# Calculated distance to the site's neighbours and substitution energy of lead-doped crystals

For 9 lead-doped crystals, we collect here the distance to the site's neighbours and substitution energy as calculated with MACE-MPA-0 using MACE.

\begin{tabular}{lrrrr}
\hline
crystal & crystal structure & defect & mean distance to neighbours (Å) & substitution energy (eV) \\
\hline
ScTaMo4 & F-43m & Pb-doped, cell of 24 atoms & 3.178 & 1.2 \\
SiGe & P6\_3mc & Pb-doped, cell of 32 atoms & 2.614 & 1.2 \\
PtIrMo6 & Pm-3 & Pb-doped, cell of 32 atoms & 2.873 & 2.5 \\
GaSe & – & Pb-doped, sheet, cell of 36 atoms & 2.738 & 1.3 \\
GeTe & R3m & Pb-doped, cell of 54 atoms & 3.206 & -0.3 \\
Sc2GeTe4 & – & Pb-doped, sheet, cell of 28 atoms & 3.219 & 2.1 \\
BaSrTi2O6 & P4mm & Pb-doped, cell of 40 atoms & 2.851 & 4.1 \\
Cu2ZnSnSe4 & I-42m & Pb-doped, cell of 32 atoms & 2.891 & 0.7 \\
Ga4Se3S & – & Pb-doped, sheet, cell of 32 atoms & 2.735 & 1.3 \\
\hline
\end{tabular}

The substitution energy does not follow the distance to the site's neighbours in any clear way across this set. With a distance to the site's neighbours of 3.206 Å for Pb-doped GeTe and 3.219 Å for Pb-doped Sc2GeTe4, the two are almost alike in this respect, but their substitution energy is quite different: −0.3 eV against 2.1 eV.